# Table of crystals that contain niobium with their net spin moments per atom

For 7 crystals that contain niobium, the table gives net spin moments per atom. Everything in it was computed with PBE in SIESTA 5.4.2. Structural relaxation was done separately, with LDA, before any of these values were calculated. The values for mean atomic mass follow from the formula alone and weren't calculated.

```json
[
  {"crystal": "LiNbFeO4 (Imma)", "net moment per atom (μB)": 0.573, "mean atomic mass (u)": 31.38},
  {"crystal": "TiNbO4 (P-4m2)", "net moment per atom (μB)": 0.145, "mean atomic mass (u)": 34.13},
  {"crystal": "TiNb2VO8 (Cm)", "net moment per atom (μB)": 0.190, "mean atomic mass (u)": 34.38},
  {"crystal": "TiTaNbVO8 (Cm)", "net moment per atom (μB)": 0.204, "mean atomic mass (u)": 41.72},
  {"crystal": "TiNbVWO8 (Cm)", "net moment per atom (μB)": 0.137, "mean atomic mass (u)": 41.96},
  {"crystal": "Hf2NbCr2N5 (R3m)", "net moment per atom (μB)": 0.439, "mean atomic mass (u)": 62.39},
  {"crystal": "NbMnGe (P-62m)", "net moment per atom (μB)": 0.264, "mean atomic mass (u)": 73.49}
]
```

I don't see any clear relation between the net spin moment per atom and the mean atomic mass in this table. Keep in mind that calculations like these don't tell you whether all of these crystals can actually be made. Some of them exist only on paper.